# Crystals that contain zirconium and their calculated effective electron mass, minimum direct gap and effective hole mass

Listed here are 6 crystals that contain zirconium together with their effective electron mass, minimum direct gap and effective hole mass, which were computed with GLLB-SC using GPAW. The calculations start from structures that had already been relaxed with PBEsol. The mean atomic mass is fixed by the formula of each crystal and is therefore not a calculated quantity.

| crystal | structure | mean atomic mass (u) | electron mass (mₑ) | minimum direct gap (eV) | hole mass (mₑ) |
|---|---|---|---|---|---|
| ZrPdSn | half-Heusler | 105 | 0.431 | 1.139 | 0.6 |
| ZrS2 | P4_2/nmc | 52 | 0.246 | 1.910 | 0.6 |
| ZrPtGe | half-Heusler | 120 | 0.909 | 2.288 | 0.4 |
| ZrTiS4 | I-4 | 45 | 1.176 | 3.218 | 2.1 |
| ZrSnPb2O6 | P4mm | 72 | 0.400 | 4.659 | 0.8 |
| MgZrB2O6 | R-3 | 23 | 2.125 | 7.802 | 3.4 |

The minimum direct gap and the effective hole mass tend to rise together: where the minimum direct gap is larger, the effective hole mass is mostly larger too. ZrPtGe and ZrPdSn go against this: ZrPtGe has the larger minimum direct gap of the two (2.288 eV against 1.139 eV), yet its effective hole mass is smaller (0.4 mₑ against 0.6 mₑ). The minimum direct gap ranges from 1.139 eV for ZrPdSn up to 7.802 eV for MgZrB2O6.